## Films that contain aluminium: minimum direct gap, ionisation energy and electron affinity

For 9 films that contain aluminium, the minimum direct gap, ionisation energy and electron affinity given below were calculated at the PBEsol+D3 level using SIESTA. The geometries were not optimised in these runs but taken from relaxations performed with PBEsol.

| crystal | crystal structure | film | minimum direct gap (eV) | ionisation energy (eV) | electron affinity (eV) |
|---|---|---|---|---|---|
| AlInO3(11-20) | R3c | 10.3 Å | 1.854 | 6.66 | 4.80 |
| Al3Ga2Sb4As(11-20) | R3m | 4.3 Å | 1.479 | 4.99 | 3.60 |
| AlGa2As2P(11-20) | P3m1 | 7.9 Å | 1.424 | 5.18 | 4.11 |
| LiAlO2(001) | P4_12_12 | 7.8 Å | 3.776 | 6.38 | 2.60 |
| Al2O3(11-20) | R-3c | 7.2 Å | 3.161 | 7.00 | 3.84 |
| Al4GaP5(11-20) | R3m | 5.8 Å | 0.348 | 5.40 | 5.10 |
| LiAlS2(11-20) | P3m1 | 9.4 Å | 2.520 | 5.84 | 3.65 |
| AlB2N3(100) | I-4m2 | 6.8 Å | 1.404 | 5.41 | 4.01 |
| GaAlN2(11-20) | P3m1 | 4.7 Å | 1.638 | 5.46 | 3.83 |

As a rule, though not without exception, the crystals with a larger minimum direct gap also show a higher ionisation energy. The tendency does not hold for Al3Ga2Sb4As(11-20) compared with Al4GaP5(11-20). Although the minimum direct gap of Al3Ga2Sb4As(11-20) is larger, 1.479 eV as opposed to 0.348 eV, its ionisation energy of 4.99 eV is lower than the 5.40 eV of Al4GaP5(11-20).